We report here the mean nearest-neighbour distance and density of 10 crystals that contain ruthenium, as calculated at the LDA level in VASP. Unlike the other columns, the mean atomic mass is obtained from the formula rather than from the calculations.

| crystal | structure | mean atomic mass (u) | mean nearest-neighbour distance (Å) | density (g/cm³) |
|---|---|---|---|---|
| RuW7 | Im-3m | 173.49 | 2.700 | 19.0 |
| Al3Ru3W2 | P-6m2 | 93.98 | 2.642 | 11.1 |
| PtRh2Ru3 | P3m1 | 117.35 | 2.607 | 14.4 |
| Ni2Pt3Ru5 | P2/m | 120.80 | 2.536 | 15.3 |
| Al8Cu3Ru | C222 | 42.30 | 2.500 | 4.9 |
| Al2CoRu | P2_1 | 53.49 | 2.387 | 7.1 |
| Ru2Ge3 | P-4c2 | 84.01 | 2.387 | 9.4 |
| EuRu4P12 | Im-3 | 54.58 | 2.334 | 6.1 |
| Sr2RuSnO6 | I4/m | 49.10 | 2.090 | 6.6 |
| VRuO4 | P2_1/c | 36.00 | 1.915 | 6.7 |

At 19.0 g/cm³, the density of RuW7 is the highest in the set. The lowest value, 4.9 g/cm³, belongs to Al8Cu3Ru. A higher mean atomic mass is, on the whole, accompanied by a higher density.

The comparison of EuRu4P12 with VRuO4 runs counter to this trend. Although EuRu4P12 has the higher mean atomic mass of the two (54.58 u against 36.00 u), its density is lower (6.1 g/cm³ against 6.7 g/cm³). Its heavier atoms notwithstanding, EuRu4P12 is less dense than VRuO4. This follows from the greater room each atom occupies in EuRu4P12: 14.973 Å³, against 8.884 Å³.